The table we put together listed the refractive index, density, static permittivity and band gap of 11 crystals that contain potassium, all calculated with PBEsol in VASP.

```
crystal            long-wavelength refractive index  density (g/cm³)  static relative permittivity  band gap (eV)
K6ZnCdH10 (I-42m)                             1.777             2.23                           8.8           3.43
K8Se3S (Pm-3m)                                1.821             2.24                           6.2           2.14
K3BrCl2 (P-3m1)                               1.571             2.32                           5.3           4.53
Rb3KH4 (Pm-3m)                                1.713             2.48                           9.0           2.39
K2HBrO (P2_1/m)                               1.606             2.60                           6.4           3.59
K4BrCl3 (Im-3m)                               1.659             2.60                           9.0           4.62
K2CdSiS4 (I-42m)                              2.042             2.63                           7.2           1.49
KLiZnS2 (I-4m2)                               2.134             2.92                          10.5           2.52
K3As5O9 (P31m)                                1.750             3.11                           9.0           2.93
KInS2 (R-3m)                                  2.370             3.85                          12.8           1.95
KBaHfNbO6 (F-43m)                             2.281             6.69                          68.7           2.41
```

On the whole, static permittivity and density moved together here. Where the static permittivity was higher, the density was mostly higher. One exception was Rb3KH4 against K2CdSiS4. Rb3KH4 had the higher static permittivity (9.0 against 7.2), yet its density was lower, 2.48 g/cm³ against 2.63 g/cm³.